# Calculated volume per atom and density for crystals of space group Fm-3m

This record gives calculated volume per atom and density for 7 crystals of space group Fm-3m. The calculations were run in CP2K 2026.2 with revPBE+D3(BJ). No calculation was needed for the mean atomic mass, which followed from the formula.

```
crystal,volume per atom (Å³),mean atomic mass (u),density (g/cm³)
Cs2LuAgI6,42.898,131.01,5.07
Rb2InAgBr6,33.255,87.30,4.36
Rb3Bi,46.125,116.35,4.19
Cs2InAgCl6,29.652,70.12,3.93
Rb2InAgCl6,28.591,60.63,3.52
K3Bi,38.913,81.57,3.48
K2InAgCl6,27.923,51.36,3.05
```

The upper end of the volume per atom range was 46.125 Å³, for Rb3Bi. The lower end was 27.923 Å³, for K2InAgCl6. Crystals with a larger volume per atom generally had a higher mean atomic mass as well. Rb3Bi and Cs2LuAgI6 went against this trend. Rb3Bi had the larger volume per atom of the two (46.125 Å³ against 42.898 Å³), yet its mean atomic mass was lower: 116.35 u against 131.01 u. Replacing one element by the next one down its group raised the volume per atom each time (K2InAgCl6 27.923 Å³, Rb2InAgCl6 28.591 Å³, Cs2InAgCl6 29.652 Å³). The 4 crystals that contain indium had a mean volume per atom of 29.855 Å³, the others one of 42.645 Å³.